## Calculated Poisson's ratio and elastic constant C44 for crystals of two elements

Below are Poisson's ratio and elastic constant C44 for 14 crystals of two elements. Every value comes from revPBE+D3(BJ) calculations done in CP2K 2026.2.

| crystal | structure | Poisson's ratio | C44 (GPa) |
|---|---|---|---|
| BN | wurtzite | 0.1113 | 347 |
| LuB2 | P6/mmm | 0.1168 | 199 |
| MgO | rock salt | 0.1610 | 153 |
| Bi2Te3 | R-3m | 0.2332 | 41 |
| GaAs | zinc blende | 0.2333 | 62 |
| Bi2Se3 | R-3m | 0.2409 | 41 |
| AlN | wurtzite | 0.2445 | 118 |
| GaN | wurtzite | 0.2595 | 89 |
| InTe | P6_3/mmc | 0.2665 | 11 |
| AlSb | wurtzite | 0.2768 | 24 |
| InSe | P6_3/mmc | 0.2798 | 11 |
| InN | wurtzite | 0.3272 | 44 |
| AgSe3 | Im-3m | 0.3576 | 19 |
| ZnO | wurtzite | 0.3738 | 32 |

Looking down the Poisson's ratio column, the values run from 0.1113 for BN to 0.3738 for ZnO. On the whole, Poisson's ratio and elastic constant C44 move in opposite directions. Where the Poisson's ratio is higher, the elastic constant C44 is mostly lower. An exception is GaN against Bi2Te3. Its Poisson's ratio is higher (0.2595 against 0.2332), yet its elastic constant C44 is higher (89 GPa against 41 GPa). Also off the trend are ZnO and InTe. The Poisson's ratio of ZnO is higher (0.3738 against 0.2665), while its elastic constant C44 is higher than that of InTe (32 GPa against 11 GPa).